Crystals of space group P4/mmm: density and volume per atom

We calculated the density and volume per atom of 8 crystals of space group P4/mmm with PET-OMAD-S. The calculations used UPET. The table gives the results. The mean atomic mass follows directly from the composition. It is not computed.

```
crystal     density (g/cm³)  mean atomic mass (u)  volume per atom (Å³)
RbLiI2                  3.6                 86.55                 39.81
KAgCl2                  3.7                 54.47                 24.55
CsRbPb2Br6              4.6                111.22                 40.40
La2SbP                  5.8                107.64                 30.68
SrAl2PbO6               6.9                 44.48                 10.75
LaGa6Pd                 7.4                 82.96                 18.66
SrCaW2O6                7.9                 59.14                 12.36
NbRu2Mo                10.9                 97.75                 14.88
```

CsRbPb2Br6 has the largest volume per atom, 40.40 Å³. SrAl2PbO6 has the smallest volume per atom, 10.75 Å³. A trend links the two properties. When the volume per atom is larger, the density is usually lower. NbRu2Mo and SrAl2PbO6 go against this trend. The volume per atom of NbRu2Mo is larger (14.88 Å³ against 10.75 Å³). Yet its density is higher: 10.9 g/cm³ against 6.9 g/cm³. The mean atomic mass of NbRu2Mo is 97.75 u, compared with 44.48 u for SrAl2PbO6. This outweighs the larger volume per atom of NbRu2Mo, so NbRu2Mo is the denser of the two.